Poisson's ratio and density of states near the Fermi level of crystals of two elements

The rows hold 18 crystals of two elements. Their Poisson's ratio and density of states near the Fermi level are calculated values, obtained with PBE in VASP.

```
crystal	structure	Poisson's ratio	DOS within 0.2 eV of the Fermi level (states/eV per atom)
LiAl3	Cu3Au type	0.2353	0.33
AlP	R-3m	0.2542	0.44
TiAs	zinc blende	0.4691	1.07
CaPd	CsCl type	0.3329	0.39
Co2Rh	CdI2 type	0.2842	1.25
PtSi	NiAs type	0.3638	0.37
Mg3Sc	Cu3Au type	0.3326	0.92
NiPd3	Cu3Au type	0.3499	1.81
YSn3	Cu3Au type	0.3640	0.56
Ta3C2	R3m	0.2860	0.43
Al3Co	Cu3Au type	0.2957	0.39
TcN	Pm-3m	0.2847	0.66
Ga2Co	P4/mmm	0.2849	0.46
NbN	wurtzite	0.3962	0.30
InPt3	Cu3Au type	0.3524	0.78
VMn	CsCl type	0.2856	0.36
MnZn3	Cu3Au type	0.2807	0.58
TaAs	rock salt	0.3745	0.83
```

Density of states near the Fermi level and Poisson's ratio show no clear relation in this table. The highest Poisson's ratio belongs to TiAs (0.4691), and the lowest Poisson's ratio to LiAl3 (0.2353). Of the crystals, 3 contain aluminium. Their mean Poisson's ratio is 0.2617, against 0.3361 for the others.